Entries: 13 phosphorus-doped crystals. Columns: distance to the site's neighbours, maximum gap near the Fermi level and change in volume per atom, as calculated with PBEsol in GPAW.

```
crystal     crystal structure                                                               defect  mean distance to neighbours (Å)  max. gap near the Fermi level (eV)  change in volume (%)
SiO2                 P4_2/mnm                                            P-doped, cell of 24 atoms                           2.0840                                 1.3                   8.7
TiSn3Se2S6                 Cm                                            P-doped, cell of 24 atoms                           2.5218                                 0.3                   2.2
Al4C3                    R-3m  P-doped, +1.5% biaxial strain in the (0001) plane, cell of 28 atoms                           2.2770                                 1.1                   2.1
SiGe3                   P-4m2                                            P-doped, cell of 32 atoms                           2.4253                                 0.3                   0.4
TaCu3S4                 P-43m                                            P-doped, cell of 32 atoms                           2.3269                                 1.7                   0.3
SiC                    P6_3mc    P-doped, +1% biaxial strain in the (0001) plane, cell of 32 atoms                           1.8458                                 1.9                  −0.5
SiGe                 wurtzite                                            P-doped, cell of 48 atoms                           2.3457                                 0.2                  −0.5
NaAsF6                    R-3                                            P-doped, cell of 32 atoms                           1.6343                                 5.1                  −0.7
Tl3AsS3                   R3m  P-doped, +1.6% biaxial strain in the (0001) plane, cell of 28 atoms                           2.1305                                 0.7                  −0.8
ZnCd2SeS2                Imm2                                            P-doped, cell of 30 atoms                           2.3973                                 1.0                  −0.9
LiBeAs                 P4/nmm                                            P-doped, cell of 24 atoms                           2.2366                                 0.9                  −1.2
Zn2TeSe                  P3m1                                            P-doped, cell of 36 atoms                           2.2974                                 0.6                  −2.3
Na2Ge2Se5                Cmcm                                            P-doped, cell of 36 atoms                           2.2512                                 0.8                  −2.8
```

The maximum gap near the Fermi level tends to fall as the distance to the site's neighbours rises, with some exceptions. Not every pair follows this. For P-doped TaCu3S4 the distance to the site's neighbours is 2.3269 Å, for P-doped Tl3AsS3 it is 2.1305 Å, yet the maximum gap near the Fermi level of P-doped TaCu3S4, at 1.7 eV, is larger than the 0.7 eV of P-doped Tl3AsS3. P-doped ZnCd2SeS2 against P-doped Zn2TeSe breaks the tendency too. The distance to the site's neighbours of P-doped ZnCd2SeS2 is larger (2.3973 Å vs. 2.2974 Å), but its maximum gap near the Fermi level, 1.0 eV, is larger than the 0.6 eV of P-doped Zn2TeSe. Mean maximum gap near the Fermi level: 2.2 eV for the 3 crystals that contain arsenic, 0.9 eV for the rest. The maximum gap near the Fermi level is largest for P-doped NaAsF6 and smallest for P-doped SiGe, at 5.1 eV and 0.2 eV.